## Calculated maximum atomic orbital moment and maximum atomic spin moment for crystals that contain oxygen

For 7 crystals that contain oxygen I give here the maximum atomic orbital moment and maximum atomic spin moment. The values come from my own calculations with PBEsol+SOC, run in VASP. Before these calculations I relaxed the crystal structures with a different method, r2SCAN. Of the quantities listed, only the mean atomic mass is not a calculated value, because it is given by the formula.

| crystal | structure | max. orbital moment of an atom (μB) | mean atomic mass (u) | max. spin moment of an atom (μB) |
|---|---|---|---|---|
| Mg2ZnNiO4 | Pm | 0.20 | 29.6 | 1.51 |
| Ba2TaFeO6 | Fm-3m | 0.03 | 60.7 | 3.97 |
| TiVO4 | I4_1md | 0.02 | 27.1 | 0.96 |
| ZrVO4 | Pc | 0.03 | 34.4 | 0.97 |
| BaCu3O4 | Cmmm | 0.01 | 49.0 | 0.21 |
| Mg4NiO5 | C2/m | 0.13 | 23.6 | 1.52 |
| TiWSi2O8 | Imm2 | 0.01 | 34.7 | 0.24 |

Of the crystals listed, Ba2TaFeO6 has the largest maximum atomic spin moment, 3.97 μB, and BaCu3O4 the smallest, 0.21 μB. I see a general tendency for the maximum atomic orbital moment to be larger in crystals whose maximum atomic spin moment is larger. Compare Ba2TaFeO6 and Mg2ZnNiO4. Although the maximum atomic spin moment of Ba2TaFeO6 (3.97 μB) is larger than that of Mg2ZnNiO4 (1.51 μB), the maximum atomic orbital moment of Ba2TaFeO6 (0.03 μB) is smaller than that of Mg2ZnNiO4 (0.20 μB).